Calculated density of states near the Fermi level and Fermi velocity of crystals of two elements

I used FLEUR MaX-R8.1 with PBEsol to calculate the density of states near the Fermi level and Fermi velocity of 16 crystals of two elements. The table collects the results. The mean atomic mass is listed for reference and follows from the formula alone.

```
crystal	structure	mean atomic mass (u)	DOS within 0.2 eV of the Fermi level (states/eV per atom)	mean Fermi velocity (×10⁵ m/s)
LiMg	P4/mmm	16	0.4	9.12
TiO	rock salt	32	0.6	5.91
FeB	Cmcm	33	0.8	2.56
CoCl3	ReO3 type	41	1.5	2.33
GaN	WC type	42	0.3	5.01
TiNi	P2_1/m	53	0.7	2.13
MgCd	WC type	68	0.3	11.07
MgCd	R-3m	68	0.4	12.24
Co3Pd	Pmmm	71	1.0	2.99
ZnSe	NiAs type	72	0.2	3.55
TaAl2	I4/mmm	78	0.7	5.28
GaRu3	Fm-3m	93	0.9	2.32
TiPt	P2_1/m	121	0.9	3.52
TaGe	P6_3/mmc	127	0.8	4.25
ZrTa	P-3m1	136	1.5	2.95
HgPd	P4/mmm	154	0.3	9.87
```

Crystals with a higher Fermi velocity mostly have a lower density of states near the Fermi level. One deviation concerns Co3Pd and TiNi: with 2.99 ×10⁵ m/s against 2.13 ×10⁵ m/s, Co3Pd has the higher Fermi velocity, yet its density of states near the Fermi level, 1.0 states/eV per atom, is higher than the 0.7 states/eV per atom of TiNi.

The crystals CoCl3 and GaRu3 have nearly the same Fermi velocity (2.33 ×10⁵ m/s and 2.32 ×10⁵ m/s), but their density of states near the Fermi level differs clearly: 1.5 states/eV per atom against 0.9 states/eV per atom. No crystal here has a Fermi velocity above that of MgCd (R-3m) (12.24 ×10⁵ m/s) or below that of TiNi (2.13 ×10⁵ m/s). Averaged over the 3 crystals that contain magnesium, the Fermi velocity is 10.81 ×10⁵ m/s. For the rest it is 4.05 ×10⁵ m/s.